### Computed defect formation energy, maximum shift of a host atom and outward shift of the neighbours of point defects in crystals that contain sulfur

Calculations with PET-MAD-S 1.6+D3(BJ) in UPET yield the defect formation energy, maximum shift of a host atom and outward shift of the neighbours for 8 point defects in crystals that contain sulfur. These values make up the table.

| crystal | crystal structure | defect | defect formation energy (eV) | max. shift of a host atom (Å) | mean outward shift of neighbours (Å) |
|---|---|---|---|---|---|
| Sn3Se2S4 | – | Se-on-Sn antisite (next to 5 S and 1 Se), sheet, cell of 27 atoms | 2.536 | 0.028 | -0.016 |
| WMo3Se4S4 | P3m1 | Se vacancy (site 3 of 4), cell of 35 atoms | 3.155 | 0.043 | 0.040 |
| W3MoSe7S | P3m1 | W vacancy (site 3 of 3), cell of 35 atoms | 4.525 | 0.089 | 0.031 |
| W2TeS3 | P3m1 | S-on-W antisite (next to 3 S and 3 Te), cell of 24 atoms | 4.290 | 0.120 | 0.081 |
| HfSn3SeS7 | P3m1 | S vacancy (site 1 of 7), cell of 35 atoms | 4.064 | 0.320 | 0.290 |
| PtSnSe2S2 | P2/m | Pt-on-Se antisite, cell of 24 atoms | 1.803 | 0.573 | -0.234 |
| Hg2SeS | P-4m2 | Se vacancy, cell of 31 atoms | 1.950 | 0.706 | -0.706 |
| Zn2BeTeS2 | Imm2 | Te vacancy, cell of 29 atoms | 2.569 | 0.761 | -0.176 |

As a rule, a larger outward shift of the neighbours goes with a higher defect formation energy, though the rule need not hold for every pair. The S vacancy in HfSn3SeS7 and the W vacancy in W3MoSe7S form an exception. The outward shift of the neighbours of the S vacancy in HfSn3SeS7 (0.290 Å) is larger than that of the W vacancy in W3MoSe7S (0.031 Å). Even so, the defect formation energy of the S vacancy in HfSn3SeS7 (4.064 eV) is lower than that of the W vacancy in W3MoSe7S (4.525 eV). The 3 crystals that contain tungsten have a mean defect formation energy of 3.990 eV. The others average 2.584 eV. The defect energies are for neutral defects. They assume that atoms are exchanged with the pure elements.